Bulk moduli calculated for crystals with the antifluorite structure

The following table reports calculated bulk moduli for 8 crystals with the antifluorite structure, obtained with PBE0 in the unnamed code. The column for the mean atomic mass contains values derived from the chemical formulae, not from the calculations.

| crystal | bulk modulus (GPa) | mean atomic mass (u) |
|---|---|---|
| K2Te | 14 | 69 |
| Rb2S | 17 | 68 |
| Na2Te | 20 | 58 |
| Li2Te | 28 | 47 |
| Li2Se | 36 | 31 |
| Na2O | 52 | 21 |
| Be2C | 213 | 10 |
| Li2O | 88 | 10 |

The mean atomic mass and the bulk modulus are inversely correlated: where the mean atomic mass is higher, the bulk modulus is usually lower.